Crystals of three elements compared by band gap and effective hole mass

For 7 crystals of three elements, the table gives band gap and effective hole mass. The values come from PBE+D3(BJ) calculations that I run in GPAW 26.7.0. I relaxed the crystal structures beforehand with PBEsol, a different method from the one behind these values. The mean atomic mass is taken from the formula, not from the calculations.

| crystal | mean atomic mass (u) | band gap (eV) | hole mass (mₑ) |
|---|---|---|---|
| Ga3AsP2 (P3m1) | 58 | 1.310 | 0.175 |
| Al4BiSb3 (Pmm2) | 85 | 0.972 | 0.139 |
| Al2GaAs3 (Cc) | 58 | 1.481 | 0.190 |
| Al5As2P3 (Cm) | 38 | 1.433 | 0.311 |
| Cu3AgO2 (R-3m) | 55 | 0.731 | 0.494 |
| Al4AsP3 (Cm) | 34 | 1.456 | 0.323 |
| Mg2PCl (P-6m2) | 29 | 1.241 | 0.650 |

On the whole, the mean atomic mass falls as the effective hole mass rises: where the effective hole mass is larger, the mean atomic mass tends to be lower. Cu3AgO2 and Al5As2P3 go against this: Cu3AgO2 has the larger effective hole mass (0.494 mₑ against 0.311 mₑ), yet its mean atomic mass is higher, 55 u against 38 u.

Of all the crystals here, Mg2PCl comes out with the largest effective hole mass (0.650 mₑ), while Al4BiSb3 has the smallest (0.139 mₑ). Of the crystals in the table, 4 contain aluminium. Their mean effective hole mass is 0.241 mₑ, against 0.440 mₑ for the others.